## Mean nearest-neighbour distance and density in crystals that contain selenium

Calculated with PET-OMAD-S+D3(BJ) in UPET: mean nearest-neighbour distance and density of 12 crystals that contain selenium. Unlike the other columns, the mean atomic mass needs no calculation. The formula fixes it.

| crystal | mean atomic mass (u) | mean nearest-neighbour distance (Å) | density (g/cm³) |
|---|---|---|---|
| Bi4Sb4Te6Se5S (Pm) | 125.8 | 2.9264 | 7.49 |
| Mo4Se7S (Cm) | 80.7 | 2.4703 | 7.29 |
| BiSb5Te6Se3 (Cm) | 121.4 | 2.9538 | 7.11 |
| HgCdSe2 (P3m1) | 117.7 | 2.6124 | 7.10 |
| Lu2GaInSe6 (P-6m2) | 100.8 | 2.6025 | 6.59 |
| Mo4Se3S5 (Pm) | 65.1 | 2.4089 | 6.26 |
| In2CdSe4 (P-42m) | 94.0 | 2.5931 | 5.80 |
| ScSbSe3 (R3m) | 80.7 | 2.6824 | 5.75 |
| LiGaSeS (P2/c) | 46.9 | 2.4785 | 4.66 |
| SiSeS (P3m1) | 46.4 | 2.3486 | 4.23 |
| Mg8Se5S3 (I4/mmm) | 42.8 | 2.6262 | 3.86 |
| Mg2SeS (F-43m) | 39.9 | 2.4590 | 2.82 |

Bi4Sb4Te6Se5S has the highest density in the table, 7.49 g/cm³. Mg2SeS has the lowest, 2.82 g/cm³. Crystals with a higher density mostly have a higher mean atomic mass as well. Against the trend, Mo4Se7S has a higher density than Lu2GaInSe6, 7.29 g/cm³ against 6.59 g/cm³, and a mean atomic mass that is lower, 80.7 u against 100.8 u. Lu2GaInSe6 is less dense than Mo4Se7S even though its atoms are heavier. They take up more room: 25.4 Å³ per atom against 18.4 Å³. Density is mean atomic mass over volume per atom, so this accounts for the difference. Split the table into the 3 crystals that contain antimony and the rest. The mean density is 6.78 g/cm³ in the first group and 5.40 g/cm³ in the second.